**Calculated lattice parameter a, longitudinal speed of sound and elastic constant C11 for crystals of the Cu3Au type that contain nickel**

This table reports the lattice parameter a, longitudinal speed of sound and elastic constant C11 of 6 crystals of the Cu3Au type that contain nickel, calculated with MEAM using LAMMPS. The column of mean atomic masses is derived from the formulas rather than computed.

```
crystal  a (Å)  longitudinal speed of sound (km/s)  mean atomic mass (u)  C11 (GPa)
TiNi3     3.63                               5.781                    56      233.6
MnNi3     3.56                               5.638                    58      238.4
FeNi3     3.55                               6.017                    58      287.1
CoNi3     3.53                               6.027                    59      273.8
Co3Ni     3.53                               6.204                    59      308.1
Ni3Pd     3.64                               5.487                    71      251.8
```

Among these crystals, Co3Ni has the highest longitudinal speed of sound, 6.204 km/s, and Ni3Pd the lowest longitudinal speed of sound, 5.487 km/s. Crystals with a higher longitudinal speed of sound tend to have a smaller lattice parameter a. One deviation concerns TiNi3 and MnNi3, where the longitudinal speed of sound is higher for TiNi3 (5.781 km/s, compared with 5.638 km/s for MnNi3) but the lattice parameter a of TiNi3 (3.63 Å) is larger than that of MnNi3 (3.56 Å).